Here are the calculated density and mean nearest-neighbour distance for 17 crystals of space group P-6m2, obtained with PW91 in GPAW 26.7.0. The mean atomic mass column comes from the formula, not from the calculations. These results say nothing about whether every crystal here can be made, and some exist only on paper.

```
crystal	density (g/cm³)	mean nearest-neighbour distance (Å)	mean atomic mass (u)
CuScO2	4.682	2.12	35
ZrTiN2	6.396	2.20	42
AlGaIn2O6	6.016	1.99	42
Ni7Si4	6.792	2.32	48
Co7Si4	6.922	2.30	48
AlGaIn2S6	4.008	2.46	52
InCuO2	6.370	2.19	53
Mg3ZnSe4	3.835	2.58	57
Zr4AlCdC2	6.146	2.50	66
Zr4AlInC2	6.167	2.50	66
TiTaCo6	10.243	2.48	73
ZrHfN2	10.379	2.28	74
Ru7Si4	8.593	2.43	75
TaNbCo6	10.833	2.49	78
AlGaIn2Se6	5.235	2.60	80
Pt7Si4	13.906	2.46	134
AlAu2Sn	10.512	2.76	135
```

The mean nearest-neighbour distance ranges from 1.99 Å for AlGaIn2O6 to 2.76 Å for AlAu2Sn. Crystals with a larger mean nearest-neighbour distance mostly have a higher mean atomic mass as well, though not without exceptions. Mg3ZnSe4 and Pt7Si4 go against this. The mean nearest-neighbour distance of Mg3ZnSe4 is larger (2.58 Å against 2.46 Å), but its mean atomic mass is lower (57 u against 134 u). With mean nearest-neighbour distances of 2.43 Å and 2.46 Å, Ru7Si4 and Pt7Si4 are close in mean nearest-neighbour distance, yet their mean atomic masses of 75 u and 134 u are not. With one element replaced by the next down its group, the mean nearest-neighbour distance rises throughout: AlGaIn2O6 1.99 Å, AlGaIn2S6 2.46 Å, AlGaIn2Se6 2.60 Å.